**Table of minimum direct gap and formation energy for crystals of space group R-3m**

This table holds calculated values of the minimum direct gap and formation energy for 15 crystals of space group R-3m. The calculations were done in CP2K at the rev-vdW-DF2 level.

| crystal | minimum direct gap (eV) | formation energy (eV/atom) |
|---|---|---|
| Bi2TeSe2 | 0.40 | -0.32 |
| YAlN2 | 2.10 | -1.49 |
| SrCN2 | 3.95 | -0.95 |
| Pb8Te4SeS3 | 0.53 | -0.58 |
| Mg3ZnS4 | 1.90 | -1.32 |
| GaInN2 | 0.35 | 0.07 |
| HfGe5N8 | 0.67 | -0.30 |
| NaInBr4 | 1.19 | -1.13 |
| ScAlN2 | 2.57 | -1.76 |
| NaBiTe2 | 1.28 | -0.56 |
| GaAlN2 | 2.45 | -0.77 |
| NaInF4 | 4.05 | -2.63 |
| SrAs2C | 0.70 | 0.22 |
| Mg3ZnSe4 | 1.01 | -1.01 |
| ScGaN2 | 2.68 | -1.15 |

Crystals with a higher formation energy mostly have a smaller minimum direct gap, although this is a tendency rather than a strict rule. Compare SrCN2 with YAlN2. Although the formation energy of SrCN2 (-0.95 eV/atom) is higher than that of YAlN2 (-1.49 eV/atom), the minimum direct gap of SrCN2 (3.95 eV) is larger than that of YAlN2 (2.10 eV). The 3 crystals that contain sodium have a mean formation energy of -1.44 eV/atom, while the others have a mean of -0.78 eV/atom.